# Surface energy, work function, mean nearest-neighbour distance and density of states near the Fermi level across films with (001) faces that contain gold

Below are the surface energy, work function, mean nearest-neighbour distance and density of states near the Fermi level of 13 films with (001) faces that contain gold, each calculated with PBEsol using VASP.

```
crystal        crystal structure    film  surface energy (J/m²)  work function (eV)  mean nearest-neighbour distance (Å)  DOS within 0.2 eV of the Fermi level (states/eV per atom)
Cd2Au3(001)                 C2/m   9.5 Å                   0.97                4.51                                 2.76                                                       0.31
Hf2Au(001)                I4/mmm  11.6 Å                   2.92                4.12                                 2.91                                                       1.38
Au(001)                      fcc   8.3 Å                   1.19                5.19                                 2.86                                                       0.28
InAu3(001)                  Pmmn  10.3 Å                   0.74                4.67                                 2.84                                                       0.34
BeAu(001)                  P2_13   4.7 Å                   1.25                4.84                                 2.32                                                       0.38
Sr2AuC(001)                 Cmcm   5.0 Å                   0.57                3.06                                 2.69                                                       1.47
Ni2AuSn(001)                Cmcm   6.4 Å                   1.27                4.78                                 2.58                                                       0.66
In2AuSb2(001)               P2/c  11.4 Å                   0.48                4.31                                 2.76                                                       0.34
TiAu2(001)                I4/mmm  12.7 Å                   1.96                5.23                                 2.78                                                       1.05
AuSn2(001)                I4/mmm   6.5 Å                   0.36                4.45                                 2.96                                                       0.51
AlAu2(001)                I4/mmm  13.1 Å                   1.47                4.92                                 2.71                                                       0.26
AuO2(001)               I4_1/amd   9.5 Å                   1.50                6.49                                 2.07                                                       0.96
Ag2Au3(001)                 Immm  14.3 Å                   1.16                4.31                                 2.82                                                       0.27
```

The highest density of states near the Fermi level in the table belongs to Sr2AuC(001), at 1.47 states/eV per atom, and the lowest to AlAu2(001), at 0.26 states/eV per atom. There is no evident trend connecting the density of states near the Fermi level with the surface energy in these data.